**Comparing change in volume per atom, maximum gap near the Fermi level and distance to the site's neighbours across point defects in crystals that contain tellurium**

This table gives calculated change in volume per atom, maximum gap near the Fermi level and distance to the site's neighbours for 9 point defects in crystals that contain tellurium. All values come from r2SCAN calculations that we run in the unnamed plane-wave code.

| crystal | crystal structure | defect | change in volume (%) | max. gap near the Fermi level (eV) | mean distance to neighbours (Å) |
|---|---|---|---|---|---|
| PbTe | rock salt | S-doped, cell of 32 atoms | −0.50 | 1.02 | 3.16 |
| ZnTe | P6_422 | 16.7% Hg | 3.95 | 0.96 | 3.00 |
| CdCuAgSiTe4 | I-4 | Bi-doped, cell of 40 atoms | 2.50 | 0.55 | 2.95 |
| VAg3Te4 | P-43m | 6.25% Bi | 0.06 | 0.42 | 2.76 |
| HgZnTe2 | R3m | Au-doped, cell of 28 atoms | −0.04 | 0.29 | 2.74 |
| RuTeSe | Pmn2_1 | Bi-doped, cell of 24 atoms | 2.14 | 0.39 | 2.71 |
| HgTe | P3_221 | 8.33% Sb, +2.25% biaxial strain in the (0001) plane | −0.85 | 0.63 | 2.71 |
| MgZn2Te3 | Imm2 | Al-doped, cell of 30 atoms | 1.40 | 2.01 | 2.69 |
| Cs2MnTe2 | C2/c | Cu-doped, cell of 30 atoms | −0.84 | 2.00 | 2.68 |

Al-doped MgZn2Te3 has the largest maximum gap near the Fermi level in the table (2.01 eV), and Au-doped HgZnTe2 has the smallest maximum gap near the Fermi level (0.29 eV). The distance to the site's neighbours does not follow the maximum gap near the Fermi level in any clear way here.